### Crystals of space group P3m1 that contain sulfur: maximum atomic spin moment and lattice parameter a

Using PBE+D3(BJ) in GPAW 26.7.0, we calculated the maximum atomic spin moment and lattice parameter a of 8 crystals of space group P3m1 that contain sulfur, and the results are listed below.

| crystal | max. spin moment of an atom (μB) | a (Å) |
|---|---|---|
| VW2MoS8 | 0.72 | 3.15 |
| V2Re2TeS7 | 0.60 | 3.17 |
| V2W2TeS7 | 0.75 | 3.19 |
| Nb3MoSe4S4 | 0.00 | 3.32 |
| HfV4Se5S5 | 0.98 | 3.35 |
| ZrV2Se5S | 1.06 | 3.47 |
| Zr2VSe3S3 | 1.15 | 3.57 |
| VSn4SeS9 | 1.19 | 3.61 |

Of all entries, VSn4SeS9 has the largest lattice parameter a at 3.61 Å, and VW2MoS8 has the smallest lattice parameter a at 3.15 Å. On the whole, lattice parameter a and maximum atomic spin moment go together here: where the lattice parameter a is larger, the maximum atomic spin moment is usually larger too.

Counterexample: Nb3MoSe4S4, lattice parameter a 3.32 Å, maximum atomic spin moment 0.00 μB, against VW2MoS8, lattice parameter a 3.15 Å, maximum atomic spin moment 0.72 μB. The lattice parameter a is larger for Nb3MoSe4S4, the maximum atomic spin moment smaller. On average, the lattice parameter a is 3.46 Å for the 5 crystals that contain selenium, and 3.17 Å for the others.